Refractive index at 589 nm and refractive index at 193 nm of crystals that contain sulfur

The table lists refractive index at 589 nm and refractive index at 193 nm for 6 crystals that contain sulfur, all calculated at the mBJ level with VASP. Relaxation of the structures was done separately, with HSE06, before the runs listed here.

| crystal | structure | refractive index at 589 nm | refractive index at 193 nm |
|---|---|---|---|
| Mg3ZnS4 | P-43m | 1.99 | 2.884 |
| Mg3ZnSe2S2 | Cmm2 | 2.07 | 2.846 |
| Mg3ZnSe2S2 | Pm | 2.08 | 2.864 |
| Mg4GaInAg2S8 | Amm2 | 2.15 | 2.439 |
| Mg2InAgS4 | I-42m | 2.16 | 2.413 |
| BeS | P4_2/mnm | 2.18 | 3.320 |

Between Mg2InAgS4 (2.413) and BeS (3.320) lies the whole spread of refractive index at 193 nm in this table. Here the refractive index at 589 nm gives no useful hint about the refractive index at 193 nm.